**Refractive index at 193 nm and reflectance at 589 nm of crystals of four elements**

Listed below are 7 crystals of four elements with their refractive index at 193 nm and reflectance at 589 nm, as calculated with r2SCAN (shifted to the B1WC gap) in VASP 6.6.1.

| crystal | structure | refractive index at 193 nm | reflectance at 589 nm (%) |
|---|---|---|---|
| AlGa4In3As8 | Pm | 1.55 | 32.61 |
| Mg4ZnCdO6 | P-3m1 | 1.99 | 8.79 |
| AlGa4In3P8 | Pm | 2.00 | 27.69 |
| Mg4ZnHgO6 | P-3m1 | 2.00 | 12.07 |
| Ga2TeSeS | Cc | 2.35 | 20.91 |
| AlGa4In3N8 | Pm | 2.54 | 19.47 |
| Mg5HgSe2S4 | P3m1 | 2.95 | 15.54 |

No crystal in the table exceeded Mg5HgSe2S4 in refractive index at 193 nm, which came to 2.95, and none fell below AlGa4In3As8, at 1.55. Between the refractive index at 193 nm and the reflectance at 589 nm, the table revealed no consistent tendency.